**A table of ionisation energy, electron affinity and minimum direct gap for films that contain titanium**

We calculated the ionisation energy, electron affinity and minimum direct gap of 14 films that contain titanium with LDA in CP2K and list the results below. Structural relaxation preceded these calculations and used PBEsol.

```
crystal           crystal structure    film  ionisation energy (eV)  electron affinity (eV)  minimum direct gap (eV)
TiGeO4(010)                    Cmmm   6.4 Å                   8.182                   6.555                    1.627
TiGe2O6(001)                     C2   5.8 Å                   7.580                   5.297                    2.282
ZrTiO4(100)                    C2/m  18.2 Å                   7.417                   4.196                    3.279
TiO2(010)                    P2_1/c   4.9 Å                   7.011                   4.234                    2.789
Rb2TiCl6(111)                 Fm-3m  17.1 Å                   6.809                   4.750                    2.089
KTi2AlO6(110)                  Amm2   4.3 Å                   6.566                   3.420                    3.163
ZrTiPb2O6(010)                 Amm2  12.0 Å                   5.794                   3.533                    2.292
La2MgTiO6(010)               P2_1/c   5.6 Å                   5.541                   2.292                    3.357
TiSiN2O(010)                     Cc  11.6 Å                   5.521                   3.697                    1.830
KLaTi2O6(100)                 I-42m   5.5 Å                   5.332                   2.284                    3.138
TiAlBi2O6(11-20)                R-3  11.1 Å                   5.041                   4.051                    0.989
Ti2N2O(010)                  Cmc2_1   6.0 Å                   5.036                   2.892                    2.184
KLaTiO4(100)                 P4/nmm   7.6 Å                   4.878                   2.007                    2.912
TiAlN2(11-20)                  P3m1   6.3 Å                   3.714                   3.348                    0.401
```

Ordered by electron affinity, the crystals fall roughly into the same order of ionisation energy. The trend does not hold for TiAlBi2O6(11-20) relative to KTi2AlO6(110). The electron affinity is larger for TiAlBi2O6(11-20) (4.051 eV) than for KTi2AlO6(110) (3.420 eV), while the ionisation energy is lower for TiAlBi2O6(11-20) (5.041 eV) than for KTi2AlO6(110) (6.566 eV).

The same irregularity appears for TiAlN2(11-20) relative to KLaTi2O6(100): a larger electron affinity of 3.348 eV, compared with 2.284 eV, goes with a lower ionisation energy of 3.714 eV, compared with 5.332 eV. At the top of the ionisation energy scale stands TiGeO4(010) with 8.182 eV, at the bottom TiAlN2(11-20) with 3.714 eV.